Gap between filled and empty levels and maximum atomic spin moment for a set of point defects in crystals that contain oxygen

Here we collect calculated gap between filled and empty levels and maximum atomic spin moment for 12 point defects in crystals that contain oxygen. The calculations used HSE06 and were run in the unnamed plane-wave code. All structures used here were first relaxed with PBEsol.

\begin{tabular}{lrrrr}
\hline
crystal & crystal structure & defect & gap between filled and empty levels (eV) & max. spin moment of an atom (μB) \\
\hline
Fe2TeSO8F2 & C2 & O interstitial, cell of 29 atoms & 3.40 & 4.06 \\
Hf2TiVO8 & Pm & Cl-doped, cell of 24 atoms & 2.18 & 1.31 \\
SiO2 & P1 & Sb-doped, cell of 48 atoms & 2.18 & 0.21 \\
LaAlO3 & R-3c & Nb-doped, cell of 40 atoms & 2.16 & 1.26 \\
GeO2 & rutile & 25\% Fe & 1.81 & 1.76 \\
SiGeO4 & Cmmm & Ag-doped, −1.5\% biaxial strain in the (001) plane, cell of 48 atoms & 1.49 & 0.33 \\
GaCuW2O8 & P2 & F-doped, cell of 24 atoms & 1.24 & 0.38 \\
Sc2Si2O7 & C2/m & Sc-on-Si antisite, cell of 33 atoms & 0.96 & 0.45 \\
BiFeO3 & R3c & Cl-doped, cell of 30 atoms & 0.53 & 4.05 \\
Cu2O & P4\_2/nnm & Mn-doped, −1.5\% biaxial strain in the (001) plane, cell of 24 atoms & 0.51 & 3.47 \\
SrTaNO2 & C2/m & Ta vacancy (site 2 of 3), cell of 39 atoms & 0.09 & 0.89 \\
Ba2LaNbO6 & I4/m & O vacancy (6-fold site), cell of 39 atoms & 0.00 & 0.18 \\
\hline
\end{tabular}

In this table there is no clear relation between the gap between filled and empty levels and the maximum atomic spin moment. Of the crystals in the table, 3 contain silicon. Their mean maximum atomic spin moment is 0.33 μB, while the others average 1.93 μB.